### Computed values for point defects in crystals that contain niobium: distance to the site's neighbours and density of states near the Fermi level

For 7 point defects in crystals that contain niobium we have calculated the distance to the site's neighbours and density of states near the Fermi level with HSE06, using the unnamed code, and the results are collected in the following table.

```
crystal	crystal structure	defect	mean distance to neighbours (Å)	DOS within 0.4 eV of the Fermi level (states/eV per atom)
NbWSi2C4	P3m1	N-doped, cell of 32 atoms	2.0596	0.188
Ba2Nb5O9	P4/mmm	Ta-doped, cell of 32 atoms	2.0844	0.118
NbO	Pm-3m	F-doped, cell of 24 atoms	2.2134	0.336
Nb5Si3	P6_3/mcm	5% Hf	2.6829	0.542
NbAlRu2	Heusler	Cd-doped, cell of 32 atoms	2.7259	0.167
NbIr	P4/mmm	V-doped, cell of 32 atoms	2.7350	0.636
Nb3Si	Pm-3n	Al-doped, cell of 32 atoms	2.8960	0.883
```

As a broad tendency, the crystals with the larger distance to the site's neighbours are also those with the higher density of states near the Fermi level, but the tendency admits exceptions. Cd-doped NbAlRu2 is an exception: its distance to the site's neighbours is larger than that of F-doped NbO (2.7259 Å against 2.2134 Å), yet its density of states near the Fermi level is lower, 0.167 states/eV per atom against 0.336 states/eV per atom. The distance to the site's neighbours spans a range from 2.0596 Å for N-doped NbWSi2C4 up to 2.8960 Å for Al-doped Nb3Si.